### Electron affinity and minimum direct gap of sheets that contain selenium

The table below lists the electron affinity and minimum direct gap of 11 sheets that contain selenium, calculated with LDA in CP2K. The underlying structures are those obtained from an earlier relaxation with r2SCAN+D3(BJ).

| crystal | form | electron affinity (eV) | minimum direct gap (eV) |
|---|---|---|---|
| AlIn3Se4 | single layer | 3.9 | 1.909 |
| MoSeS | 4 layers | 4.2 | 1.446 |
| GaSe | 2 layers | 4.1 | 1.436 |
| Mo5Te2Se8 | 2 layers | 4.0 | 1.351 |
| AgBiP2Se6 | 2 layers | 4.3 | 1.315 |
| ScSiSe3 | 2 layers | 5.1 | 1.290 |
| Sb6Te7Se2 | single layer | 4.7 | 0.838 |
| InSe | 3 layers | 5.0 | 0.714 |
| ZrSeS | single layer | 5.6 | 0.621 |
| Bi2Sb2Te5Se | 2 layers | 4.8 | 0.501 |
| ZrSn3Se8 | 2 layers | 6.0 | 0.197 |

As a rule, though not without exceptions, a larger minimum direct gap is accompanied by a smaller electron affinity. The trend does not hold for all pairs. The minimum direct gap of MoSeS is larger than that of Mo5Te2Se8 (1.446 eV against 1.351 eV), but its electron affinity is larger (4.2 eV against 4.0 eV). Another case of this kind concerns ScSiSe3 and Bi2Sb2Te5Se. The minimum direct gap of ScSiSe3, at 1.290 eV, is larger than the 0.501 eV found for Bi2Sb2Te5Se. Nevertheless, its electron affinity is larger, with 5.1 eV compared with 4.8 eV.